### Calculated volume per atom, density of states near the Fermi level and density of crystals of three elements

The volume per atom, density of states near the Fermi level and density in this table belong to 18 crystals of three elements and result from calculations with BLYP in SIESTA 5.4.2.

```
crystal,volume per atom (Å³),DOS within 0.2 eV of the Fermi level (states/eV per atom),density (g/cm³)
NbVO4 (Cmmm),11.53,0.609,5.0
La2ZnRh (P4/mmm),26.27,0.909,7.0
CaZrP2 (R-3m),22.27,0.137,3.6
TiVO4 (Cmmm),10.66,0.524,4.2
ZrTi2N3 (I4/mmm),11.04,0.422,5.7
Ta6CN2 (P312),14.05,0.316,14.8
ZrNb2N3 (Immm),11.79,0.400,7.5
Zr2InNi2 (P4/mbm),17.93,0.675,7.7
TaWC2 (P-6m2),11.45,0.451,14.1
Nb6CN2 (P-31m),14.29,0.395,7.7
Hf4BC3 (Pm-3m),13.35,0.277,11.8
Sr3MgO (Pm-3m),30.72,0.771,3.3
HfWO4 (P4/mmm),10.91,0.874,10.8
Zr2InCo2 (P4/mbm),17.70,0.925,7.8
W2MoN3 (Amm2),10.76,0.576,13.0
Sc3PbB (Pm-3m),21.32,0.274,5.5
TiMo3N4 (P2/m),10.45,0.489,7.8
Ba3MgO (Pm-3m),36.60,0.943,4.1
```

Knowing the density of states near the Fermi level of a crystal here tells you little about its volume per atom. The density of states near the Fermi level ranges from 0.137 states/eV per atom for CaZrP2 up to 0.943 states/eV per atom for Ba3MgO.

The 5 crystals that contain oxygen have a mean density of states near the Fermi level of 0.744 states/eV per atom. The others average 0.480 states/eV per atom. Zr2InCo2 (0.925 states/eV per atom) and Ba3MgO (0.943 states/eV per atom) hardly differ in density of states near the Fermi level. Their volume per atom values, 17.70 Å³ and 36.60 Å³, differ clearly.